# Crystals that contain germanium compared by density and mean nearest-neighbour distance

Here are 10 crystals that contain germanium with their density and mean nearest-neighbour distance. The values come from PBE calculations run in VASP. The mean atomic mass isn't a calculated result. It follows directly from the formula.

```
crystal	mean atomic mass (u)	density (g/cm³)	mean nearest-neighbour distance (Å)
WGeO4 (Pmn2_1)	53.4	8.35	1.912
Ge13Pb3 (P3m1)	97.9	5.97	2.550
LaAlGe (I4_1md)	79.5	5.58	2.753
Co3PdSi3Ge (R3)	55.0	7.53	2.359
Ti3WSi3Ge (Pm)	60.5	6.59	2.631
Ta2SiGe (Pmm2)	115.7	11.57	2.692
CeNi4Ge (Cmmm)	74.6	8.62	2.507
CoAuGe2 (Pmn2_1)	100.3	10.41	2.446
Ge2SnC (P-6m2)	69.0	5.70	2.183
W2SiGeO8 (Imm2)	49.7	8.04	1.870
```

I don't see any clear relation between the density and the mean atomic mass in this table. The highest density here belongs to Ta2SiGe, at 11.57 g/cm³. The lowest density belongs to LaAlGe, at 5.58 g/cm³.

With PBE, volumes are usually a bit larger than measured ones, and densities correspondingly a bit low.